We consider 6 crystals of space group P4/nmm that contain sulfur. Their lattice parameter c and basal-plane thermal expansion coefficient at 300 K were computed in UPET at the PET-OMAD-S level and are listed below.

| crystal | c (Å) | basal-plane thermal expansion coefficient at 300 K (×10⁻⁶/K) |
|---|---|---|
| RbLiS | 7.20 | 35.1 |
| KLiS | 6.91 | 29.0 |
| NaLiS | 6.48 | 23.0 |
| ZrSiS | 8.03 | 9.1 |
| HfGeS | 7.89 | 9.1 |
| HfSiS | 7.94 | 8.4 |

At the top of the range lies RbLiS, with a basal-plane thermal expansion coefficient at 300 K of 35.1 ×10⁻⁶/K. At the bottom lies HfSiS, with 8.4 ×10⁻⁶/K. Crystals with a larger basal-plane thermal expansion coefficient at 300 K tend to have a smaller lattice parameter c. The rule is not strict. Compare RbLiS and NaLiS. The basal-plane thermal expansion coefficient at 300 K of RbLiS is larger, at 35.1 ×10⁻⁶/K against 23.0 ×10⁻⁶/K. Yet its lattice parameter c is larger: 7.20 Å against 6.48 Å. In the series NaLiS 23.0 ×10⁻⁶/K, KLiS 29.0 ×10⁻⁶/K, RbLiS 35.1 ×10⁻⁶/K, one element is replaced by the next one down its group. With each step, the basal-plane thermal expansion coefficient at 300 K increases. On average, the basal-plane thermal expansion coefficient at 300 K is 29.0 ×10⁻⁶/K for the 3 crystals that contain lithium, and 8.9 ×10⁻⁶/K for the rest.